**Maximum atomic spin moment and gap between filled and empty levels of carbon-doped crystals**

The table lists 6 carbon-doped crystals. For each one it gives the maximum atomic spin moment and gap between filled and empty levels. All values were calculated with HSE06@PBE in GPAW. We did not relax the structures with the same method. The relaxation was done before, with PBEsol.

```
crystal   crystal structure                                                             defect  max. spin moment of an atom (μB)  gap between filled and empty levels (eV)
Si5GeN8                 I-4                                          C-doped, cell of 28 atoms                             0.228                                      2.27
Hf3Si3N8                 R3                                          C-doped, cell of 28 atoms                             0.224                                      2.10
Si2N2O               Cmc2_1                                          C-doped, cell of 30 atoms                             0.236                                      2.79
Si3N4                 I-43d                                          C-doped, cell of 28 atoms                             0.221                                      2.26
AlN                wurtzite                                          C-doped, cell of 36 atoms                             0.175                                      1.30
Sr2NCl                 R-3m  C-doped, +1% biaxial strain in the (0001) plane, cell of 28 atoms                             0.197                                      1.37
```

C-doped AlN has the smallest gap between filled and empty levels of all entries. C-doped Si2N2O has the largest gap between filled and empty levels. As a rule, a larger gap between filled and empty levels comes with a larger maximum atomic spin moment. There may be exceptions. The trend is not strict. For C-doped Si3N4 the gap between filled and empty levels is 2.26 eV, for C-doped Hf3Si3N8 it is 2.10 eV. So C-doped Si3N4 has the larger gap between filled and empty levels. But the maximum atomic spin moment of C-doped Si3N4 (0.221 μB) is smaller than that of C-doped Hf3Si3N8 (0.224 μB).